The volume per atom and density given here for 17 crystals that contain germanium are computed values. They come from rev-vdW-DF2 calculations carried out with VASP. The mean atomic mass is derived from the formula of each crystal. It is not an output of the calculations.

| crystal | structure | volume per atom (Å³) | density (g/cm³) | mean atomic mass (u) |
|---|---|---|---|---|
| MnGeBi2Te5 | P3m1 | 30.521 | 7.15 | 131.50 |
| Ge3PbTeSe2S | Pm | 25.397 | 6.07 | 92.84 |
| Ge3PbSe2S2 | Imm2 | 23.523 | 5.71 | 80.89 |
| MgHfGe2O5 | P3m1 | 15.177 | 5.20 | 47.56 |
| Ge2SbAsS5 | P3m1 | 21.210 | 4.37 | 55.80 |
| Ge7Sn | Amm2 | 25.432 | 5.12 | 78.39 |
| Ga2GeS4 | R-3m | 19.193 | 4.21 | 48.62 |
| GeBi2Sb2S7 | P-3m1 | 24.284 | 5.46 | 79.88 |
| GeS | NiAs type | 20.332 | 4.28 | 52.34 |
| Ge4Sn4Te2Se5S | Pm | 26.328 | 5.71 | 90.47 |
| TiZn2GeO6 | R3 | 10.054 | 5.74 | 34.73 |
| GePbO2 | Cm | 17.525 | 7.39 | 77.96 |
| ZnGeN2 | P-6m2 | 13.076 | 5.27 | 41.51 |
| ZnGeS2 | P4mm | 20.951 | 4.01 | 50.53 |
| CdGeS2 | I4/mcm | 25.923 | 3.99 | 62.29 |
| MnGeO2 | C2/m | 12.203 | 5.43 | 39.89 |
| Ge4Se3S | Cc | 22.782 | 5.10 | 69.94 |

The volume per atom of MnGeBi2Te5 is the largest in this set, at 30.521 Å³. At the other end, TiZn2GeO6 has a volume per atom of 10.054 Å³. The mean atomic mass generally increases with the volume per atom. This holds for most, though not necessarily all, of the crystals. An example against the trend is CdGeS2. Its volume per atom of 25.923 Å³ exceeds the 23.523 Å³ of Ge3PbSe2S2. Its mean atomic mass of 62.29 u is nonetheless lower than that of Ge3PbSe2S2, which is 80.89 u. Averaged over the 4 crystals that contain oxygen, the volume per atom is 13.740 Å³. Averaged over the rest, it is 22.996 Å³.